### Calculated minimum direct gap and surface energy for films with (010) faces

The following data cover 15 films with (010) faces. For each, the table gives the minimum direct gap and surface energy, calculated with PBEsol in GPAW.

<table>
<tr><th>crystal</th><th>crystal structure</th><th>film</th><th>minimum direct gap (eV)</th><th>surface energy (J/m²)</th></tr>
<tr><td>Al2O3(010)</td><td>Pbcn</td><td>7.2 Å</td><td>2.432</td><td>2.206</td></tr>
<tr><td>ZnSiN2(010)</td><td>Pna2_1</td><td>6.2 Å</td><td>2.744</td><td>2.154</td></tr>
<tr><td>ZrHfO4(010)</td><td>P2_1/m</td><td>5.2 Å</td><td>3.078</td><td>1.854</td></tr>
<tr><td>Ba2LaSbO6(010)</td><td>C2/m</td><td>12.1 Å</td><td>2.193</td><td>1.234</td></tr>
<tr><td>Ge2N2O(010)</td><td>Cc</td><td>5.4 Å</td><td>2.710</td><td>1.039</td></tr>
<tr><td>Mg2CdO3(010)</td><td>Immm</td><td>6.7 Å</td><td>1.865</td><td>0.768</td></tr>
<tr><td>LuTaO4(010)</td><td>P2/c</td><td>5.4 Å</td><td>4.603</td><td>0.670</td></tr>
<tr><td>MgCd3S4(010)</td><td>P2_1/m</td><td>3.8 Å</td><td>1.215</td><td>0.565</td></tr>
<tr><td>AlGa2As3(010)</td><td>Cmc2_1</td><td>3.5 Å</td><td>2.055</td><td>0.551</td></tr>
<tr><td>MgZn3SeS3(010)</td><td>Cm</td><td>5.8 Å</td><td>2.694</td><td>0.489</td></tr>
<tr><td>Ga5Sb4As(010)</td><td>Cm</td><td>4.3 Å</td><td>1.323</td><td>0.476</td></tr>
<tr><td>BeCd4Te3Se2(010)</td><td>Cm</td><td>8.7 Å</td><td>1.608</td><td>0.292</td></tr>
<tr><td>Cs2RbKS6(010)</td><td>Cm</td><td>11.4 Å</td><td>1.422</td><td>0.237</td></tr>
<tr><td>Na2CdSnSe4(010)</td><td>C2/m</td><td>4.0 Å</td><td>2.076</td><td>0.202</td></tr>
<tr><td>CsRbSiI5Br(010)</td><td>Imm2</td><td>7.9 Å</td><td>0.668</td><td>0.083</td></tr>
</table>

The highest surface energy in the table belongs to Al2O3(010) (2.206 J/m²). The lowest surface energy belongs to CsRbSiI5Br(010) (0.083 J/m²). As a rule, crystals with a higher surface energy also have a larger minimum direct gap, though the tendency is not strict.

Compare MgCd3S4(010) with Na2CdSnSe4(010): the surface energy of MgCd3S4(010) is higher (0.565 J/m² against 0.202 J/m²), while its minimum direct gap is smaller (1.215 eV against 2.076 eV). This runs against the tendency. Comparing Al2O3(010) with LuTaO4(010) gives one more exception: Al2O3(010) has a higher surface energy, 2.206 J/m² against 0.670 J/m², yet a smaller minimum direct gap, 2.432 eV against 4.603 eV. Averaged over the 6 crystals that contain oxygen, the surface energy is 1.295 J/m², compared with 0.561 J/m² for the rest.